We calculated the formation energy, density of states near the Fermi level and density of 6 crystals that contain nickel with PBE in VASP 6.6.1, and the table collects the results.

```
crystal	structure	formation energy (eV/atom)	DOS within 0.2 eV of the Fermi level (states/eV per atom)	density (g/cm³)
NiP2S4	C2/m	-0.011	0.230	3.159
Ni4CuAgSn2	P4/mmm	-0.091	0.597	9.434
MnFeNi5Pt	Pmmm	-0.151	0.712	10.397
ScMnIn2Ni4	R-3m	-0.264	0.614	7.957
Al4NiRhMo2	R-3m	-0.301	1.110	6.781
Ni2P	P-62m	-0.493	0.640	7.330
```

The formation energy ranges from -0.493 eV/atom for Ni2P to -0.011 eV/atom for NiP2S4. A higher formation energy tends to go with a lower density of states near the Fermi level in this table. MnFeNi5Pt and ScMnIn2Ni4 go against this tendency: MnFeNi5Pt has the higher formation energy (-0.151 eV/atom against -0.264 eV/atom), yet its density of states near the Fermi level, 0.712 states/eV per atom, is higher than that of ScMnIn2Ni4, 0.614 states/eV per atom.